## Computed band gaps for crystals that contain arsenic

For 10 crystals that contain arsenic, the band gaps given here were obtained from WC calculations carried out with ABINIT. Before these calculations, all structures were relaxed with r2SCAN. The mean atomic mass needs no calculation of the crystal and is obtained from the formula alone.

\begin{tabular}{lrrr}
\hline
crystal & structure & mean atomic mass (u) & band gap (eV) \\
\hline
NbAs & I4\_1md & 84 & 0.00 \\
Al2GaAs3 & I-4m2 & 58 & 1.17 \\
CaBe2As2 & P-3m1 & 42 & 0.61 \\
HgSiSbAs & I2\_12\_12\_1 & 106 & 0.00 \\
In3AsPN & Imm2 & 77 & 0.00 \\
AlAs & zinc blende & 51 & 1.33 \\
Al2GaB2As5 & Imm2 & 52 & 0.34 \\
Al2InAsP2 & Imm2 & 51 & 1.13 \\
Al5GaAs3P3 & P3m1 & 44 & 1.24 \\
LiMgAs & half-Heusler & 35 & 1.26 \\
\hline
\end{tabular}

A mean band gap of 1.04 eV is found for the 5 crystals that contain aluminium, against 0.37 eV for all other entries. The band gap and the mean atomic mass tend to move in opposite directions: where the band gap is larger, the mean atomic mass is mostly lower. AlAs and CaBe2As2 go against this: AlAs has the larger band gap of the two (1.33 eV against 0.61 eV), yet its mean atomic mass is higher (51 u against 42 u).